# Crystals that contain indium compared by longitudinal speed of sound, density and mean nearest-neighbour distance

Below are the longitudinal speed of sound, density and mean nearest-neighbour distance of 19 crystals that contain indium. They come from PET-OMAD-S calculations in UPET 0.3.1.

| crystal | longitudinal speed of sound (km/s) | density (g/cm³) | mean nearest-neighbour distance (Å) |
|---|---|---|---|
| Al2InSb3 (P3m1) | 4.08 | 4.79 | 2.688 |
| Al2InSb3 (I-4m2) | 4.09 | 4.80 | 2.694 |
| ScAlInN3 (Cm) | 6.83 | 4.80 | 2.000 |
| Na8MgIn3Pb4 (P-6m2) | 2.53 | 4.85 | 3.161 |
| AlGaIn8As4P6 (P1) | 4.54 | 4.91 | 2.499 |
| KInTe2 (I4/mcm) | 2.51 | 5.10 | 3.028 |
| AlInBSb3 (Imm2) | 4.10 | 5.39 | 2.528 |
| In3SbS3 (R3c) | 3.64 | 5.44 | 2.625 |
| AlIn2BSb4 (Cm) | 3.87 | 5.52 | 2.516 |
| InAs (zinc blende) | 4.00 | 5.57 | 2.638 |
| In3SbAs2 (Imm2) | 3.73 | 5.64 | 2.666 |
| In2PN (P-4m2) | 5.02 | 5.69 | 2.293 |
| Ga3In4BSb8 (P3m1) | 3.62 | 5.74 | 2.583 |
| Sc3In2N5 (C2/m) | 7.36 | 6.16 | 2.229 |
| In6Se7 (P2_1/m) | 3.09 | 6.27 | 2.721 |
| InBN2 (P-4m2) | 7.60 | 6.42 | 1.777 |
| GaIn2N3 (I-4m2) | 5.80 | 6.73 | 2.064 |
| Y2ScAlGaIn3N8 (Cm) | 6.67 | 6.77 | 2.246 |
| In2Rh (antifluorite) | 3.93 | 8.86 | 2.725 |

The mean nearest-neighbour distance largely runs against the longitudinal speed of sound. Crystals with a higher longitudinal speed of sound mostly show a smaller mean nearest-neighbour distance. Al2InSb3 (I-4m2) and Ga3In4BSb8 go against this trend. The longitudinal speed of sound of Al2InSb3 (I-4m2) is higher (4.09 km/s against 3.62 km/s). Yet its mean nearest-neighbour distance is larger: 2.694 Å against 2.583 Å. Al2InSb3 (P3m1) and In3SbS3 form another counterexample. The longitudinal speed of sound of Al2InSb3 (P3m1) is higher (4.08 km/s against 3.64 km/s), while its mean nearest-neighbour distance is larger (2.688 Å against 2.625 Å). For the 6 crystals that contain nitrogen, the longitudinal speed of sound averages 6.55 km/s. The remaining crystals average 3.67 km/s. The highest longitudinal speed of sound in the table belongs to InBN2 (7.60 km/s). The lowest longitudinal speed of sound belongs to KInTe2 (2.51 km/s).